Properties of point defects in crystals that contain zinc: substitution energy and change in volume per atom

This table collects calculated substitution energy and change in volume per atom for 6 point defects in crystals that contain zinc. All values come from PBEsol calculations carried out in VASP.

\begin{tabular}{lrrrr}
\hline
crystal & crystal structure & defect & substitution energy (eV) & change in volume (\%) \\
\hline
CaZn2Sb2 & P-3m1 & Sn-doped, cell of 30 atoms & 0.7 & -0.315 \\
Mg2Zn3HgS6 & P3m1 & In-doped, cell of 36 atoms & 1.3 & 2.485 \\
Mg2Zn2Se3S & P3m1 & P-doped, cell of 32 atoms & 3.1 & 0.530 \\
LiZn3SbO6 & R-3c & Cd-doped, cell of 44 atoms & 3.6 & 3.237 \\
MgZn3Se2S2 & P3m1 & Cd-doped, cell of 32 atoms & 0.4 & 1.581 \\
ZnCu2GeS4 & I-4 & Si-doped, cell of 32 atoms & -0.8 & -0.829 \\
\hline
\end{tabular}

In this table the largest change in volume per atom belongs to Cd-doped LiZn3SbO6 (3.237 %) and the smallest to Si-doped ZnCu2GeS4 (−0.829 %). On the whole, the change in volume per atom is larger where the substitution energy is higher. One exception is Sn-doped CaZn2Sb2: its substitution energy of 0.7 eV is higher than the 0.4 eV of Cd-doped MgZn3Se2S2, but its change in volume per atom, −0.315 %, is smaller than that of Cd-doped MgZn3Se2S2, 1.581 %.